Computed density of states near the Fermi level, net spin moment per atom and degree of spin polarisation near the Fermi level of crystals that contain cobalt

Let's look at 8 crystals that contain cobalt. We use SIESTA with LDA to calculate their density of states near the Fermi level, net spin moment per atom and degree of spin polarisation near the Fermi level, and the table sums them up. The mean atomic mass in the table doesn't come from the calculations. We get it straight from the formula.

| crystal | DOS within 0.2 eV of the Fermi level (states/eV per atom) | net moment per atom (μB) | mean atomic mass (u) | degree of spin polarisation (%) |
|---|---|---|---|---|
| Co5Rh (C2/m) | 1.567 | 1.23 | 66.3 | 15 |
| AlCo (NiAs type) | 0.925 | 0.05 | 43.0 | 1 |
| Mn2Fe3Co3 (Pmm2) | 1.208 | 0.09 | 56.8 | 9 |
| MnZn3Be3Co (P-4m2) | 0.504 | 0.22 | 42.1 | 11 |
| CdCoS2 (R3m) | 0.786 | 0.23 | 58.9 | 9 |
| Co2CuAg (P-6m2) | 1.121 | 0.75 | 72.3 | 69 |
| AlCo3 (Pmmn) | 1.381 | 0.77 | 50.9 | 45 |
| Mn2CoGe (F-43m) | 0.853 | 0.75 | 60.4 | 92 |

If we compare any two crystals, the one with the larger net spin moment per atom most often has the higher degree of spin polarisation near the Fermi level as well. Take Co5Rh and Mn2CoGe. The net spin moment per atom of Co5Rh is larger, 1.23 μB against 0.75 μB, but its degree of spin polarisation near the Fermi level, 15 %, is lower than that of Mn2CoGe, 92 %.